# Computed outward shift of the neighbours, defect formation energy and maximum shift of a host atom across point defects in crystals that contain palladium

Here you will find 13 point defects in crystals that contain palladium together with their outward shift of the neighbours, defect formation energy and maximum shift of a host atom. Every value comes from a PBEsol calculation run in the unnamed plane-wave code.

| crystal | crystal structure | defect | mean outward shift of neighbours (Å) | defect formation energy (eV) | max. shift of a host atom (Å) |
|---|---|---|---|---|---|
| ThAl8Pd4 | I4/mmm | Th-on-Pd antisite, cell of 26 atoms | 0.2 | 4.9 | 0.92 |
| Pd4S | P-42_1c | Pd-on-S antisite, cell of 40 atoms | 0.2 | 2.1 | 0.19 |
| Rb2AgPdF6 | I4/mmm | Rb vacancy, cell of 29 atoms | 0.1 | 3.7 | 0.12 |
| Pd5GeSn | P4/mmm | Sn-on-Pd antisite (12-fold site), cell of 28 atoms | 0.0 | 1.5 | 0.16 |
| Pd4Mo | R-3m | Pd-on-Mo antisite, cell of 35 atoms | 0.0 | -0.6 | 0.04 |
| PdPtGe | Pm | Pt-on-Pd antisite (site 3 of 3), cell of 27 atoms | 0.0 | 0.2 | 0.04 |
| ThPd3 | P6_3/mmc | Pd vacancy (site 1 of 2), cell of 31 atoms | 0.0 | 2.0 | 0.14 |
| PdTe | NiAs type | Pd vacancy, cell of 31 atoms | 0.0 | 0.6 | 0.11 |
| Fe4CoNi2Pd | Amm2 | Fe-on-Pd antisite, cell of 32 atoms | 0.0 | 0.3 | 0.10 |
| NiCuPd4Sn2 | Pmmm | Sn vacancy, cell of 31 atoms | 0.0 | 2.7 | 0.17 |
| Th3HfPd12 | P-3m1 | Th vacancy (site 1 of 2), cell of 31 atoms | -0.1 | 4.9 | 0.24 |
| LaGa3Pd2 | P6/mmm | Ga vacancy, cell of 35 atoms | -0.1 | 1.6 | 0.13 |
| Pd6Si2Ge | P3 | Pd vacancy (4-fold site), cell of 26 atoms | -0.1 | 1.6 | 0.23 |

Averaged over the 3 crystals that contain thorium, the defect formation energy is 3.9 eV. For the remaining crystals it is 1.4 eV. Looking at maximum shift of a host atom and defect formation energy side by side, most crystals with a larger maximum shift of a host atom also show a higher defect formation energy. An example that goes the other way: the maximum shift of a host atom of the Pd vacancy in Pd6Si2Ge (0.23 Å) is larger than that of the Rb vacancy in Rb2AgPdF6 (0.12 Å), and still the Pd vacancy in Pd6Si2Ge has a lower defect formation energy, 1.6 eV compared with 3.7 eV.